# Computed formation energy and density of crystals that contain cadmium

Each row holds one of 12 crystals that contain cadmium. The columns give the formation energy and density, calculated with PET-OMat-S in UPET 0.3.1.

\begin{tabular}{lrr}
\hline
crystal & formation energy (eV/atom) & density (g/cm³) \\
\hline
ZnCd2Se3 (I2\_12\_12\_1) & -0.5203 & 5.916 \\
CsCd4P3 (P4/mmm) & -0.1986 & 5.183 \\
Cd3CoAgPt3 (P4mm) & -0.0040 & 13.250 \\
Mg3ZnCd4Te5Se3 (Pm) & -0.6912 & 4.734 \\
Cr2CdSe4 (spinel) & -0.5656 & 5.513 \\
Cd2Bi (cubic Laves) & 0.1227 & 9.204 \\
Zn3Cd3SeS5 (Cm) & -0.6955 & 4.519 \\
Cd3SeS2 (Imm2) & -0.6366 & 4.862 \\
GaCd3N (Pm-3m) & 0.4542 & 6.922 \\
CdSnSeS (R-3m) & -0.4500 & 5.819 \\
Cd2TeS (P4/mmm) & -0.3072 & 6.352 \\
Mg2CdSn (F-43m) & -0.0314 & 4.878 \\
\hline
\end{tabular}

Cd3CoAgPt3 has the highest density, with 13.250 g/cm³. Zn3Cd3SeS5 has the lowest, with 4.519 g/cm³. Crystals with a higher formation energy mostly have a higher density as well. This is a tendency, and exceptions occur. Against the trend, the density of Mg2CdSn is lower than that of ZnCd2Se3, at 4.878 g/cm³ against 5.916 g/cm³. This holds although the formation energy of Mg2CdSn is higher, at -0.0314 eV/atom against -0.5203 eV/atom. A mean density of 5.227 g/cm³ holds for the 6 crystals that contain selenium. The remaining crystals give a mean of 7.631 g/cm³.